Crystals that contain hafnium, maximum zone-centre phonon frequency without LO shift and bulk modulus

The 13 crystals that contain hafnium in the table are listed with their maximum zone-centre phonon frequency without LO shift and bulk modulus. These were obtained from calculations with SevenNet-0 in SevenNet. It should be kept in mind that these calculations do not decide whether all of the crystals can be made, and that some exist only on paper.

| crystal | structure | max. phonon at Γ, no LO shift (cm⁻¹) | bulk modulus (GPa) |
|---|---|---|---|
| Zr3Hf2Ti2N7 | C2/m | 562.35 | 276 |
| Hf6C5 | C2/m | 683.93 | 208 |
| Zr4HfC2N3 | I4/mmm | 567.84 | 242 |
| Hf2TiNbSi4 | Pm | 382.24 | 156 |
| HfTiIr6 | Fm-3m | 150.00 | 280 |
| HfTiNb2O8 | Pm | 655.87 | 199 |
| BaHfO2 | R3m | 552.52 | 79 |
| Hf2TiVO8 | P2/m | 751.32 | 218 |
| Hf3Pt2Si3 | Cmcm | 434.97 | 163 |
| Zr4HfS10 | I4/m | 312.72 | 129 |
| HfTaVN3 | P-6 | 574.53 | 246 |
| ZrHfIr6B | P4mm | 427.34 | 266 |
| HfWSiGeO8 | Imm2 | 796.91 | 230 |

Between the bulk modulus and the maximum zone-centre phonon frequency without LO shift there is no clear relation in this data. Compare Zr3Hf2Ti2N7 and HfTiIr6: bulk modulus 276 GPa and 280 GPa, maximum zone-centre phonon frequency without LO shift 562.35 cm⁻¹ and 150.00 cm⁻¹. The first pair is close, the second is not.